# Refractive index and formation energy of crystals that contain oxygen

The table lists the refractive index and formation energy of 11 crystals that contain oxygen. All values were calculated with PBE in VASP.

| crystal | long-wavelength refractive index | formation energy (eV/atom) |
|---|---|---|
| SnPbO3 (R32) | 2.5 | -1.318 |
| CaCdSn2O6 (R3) | 2.1 | -1.853 |
| CsAlSO (Imma) | 1.9 | -1.872 |
| Ba2PbO4 (I4/mmm) | 2.3 | -1.974 |
| TaBiO4 (Cmmm) | 2.6 | -2.096 |
| SiP2O7 (P6_3/m) | 1.6 | -2.309 |
| HfSi3O8 (P2) | 2.0 | -2.720 |
| Al2O3 (R3m) | 1.8 | -2.930 |
| TiO2 (P4_2/nmc) | 2.8 | -2.932 |
| ScBO3 (R-3c) | 2.0 | -3.028 |
| HfTi3O8 (I-42m) | 2.6 | -3.089 |

- By refractive index, TiO2 comes out on top with 2.8 and SiP2O7 at the bottom with 1.6.
- Sorting by formation energy leaves the refractive index scattered without a visible pattern.
- The formation energy of Al2O3 (-2.930 eV/atom) is close to that of TiO2 (-2.932 eV/atom). Their refractive index, however, differs clearly, at 1.8 against 2.8.